# Crystals that contain antimony: calculated volume per atom, minimum optical phonon frequency and maximum zone-centre phonon frequency without LO shift

The table below lists the calculated volume per atom, minimum optical phonon frequency and maximum zone-centre phonon frequency without LO shift of 16 crystals that contain antimony. All values were obtained with PBEsol in VASP.

```
crystal       structure  volume per atom (Å³)  min. optical phonon at Γ (cm⁻¹)  max. phonon at Γ, no LO shift (cm⁻¹)
Ba2SbPO6          Fm-3m                  13.1                           -67.72                                 680.9
B3SbP2             Imm2                  13.4                           171.93                                 790.5
Ca2BiSbO6          C2/m                  13.9                            30.92                                 665.9
B2SbAs             P3m1                  15.8                           104.73                                 670.7
CaMg2SbN         P4/mmm                  18.3                            79.23                                 406.9
HfRhSb     half-Heusler                  20.1                           162.78                                 205.2
YNiSb      half-Heusler                  20.5                           172.95                                 202.4
Al4SbAs2P         I-42m                  23.7                            84.31                                 407.9
Al3SbAs4          P-43m                  25.1                            33.03                                 331.5
GaIn5SbP5          Pmm2                  25.8                            34.29                                 326.8
NaCdSb             Pnma                  26.3                            33.79                                 153.8
Ga5Sb4As             Cm                  27.3                            47.96                                 244.3
Al3GaSb4             Cm                  29.2                            44.88                                 317.4
GaIn2Sb2P         I-4m2                  29.4                            41.41                                 284.6
Sr3SbCl3          Pm-3m                  34.3                            44.40                                 185.3
K2Hg2BiSb         P-6m2                  35.1                           -37.62                                 130.0
```

The maximum zone-centre phonon frequency without LO shift and the volume per atom largely run against each other, so a higher maximum zone-centre phonon frequency without LO shift mostly comes with a smaller volume per atom. An exception is GaIn5SbP5: its maximum zone-centre phonon frequency without LO shift is higher than that of HfRhSb (326.8 cm⁻¹ against 205.2 cm⁻¹), yet its volume per atom is larger (25.8 Å³ against 20.1 Å³). Among these crystals, K2Hg2BiSb has the largest volume per atom at 35.1 Å³, while Ba2SbPO6 has the smallest at 13.1 Å³.

Imaginary phonon frequencies appear in the table as negative values. Where they occur, the structure cannot be regarded as stable in this form. The calculations do not establish that every crystal listed here can be made, and a few of them exist only on paper.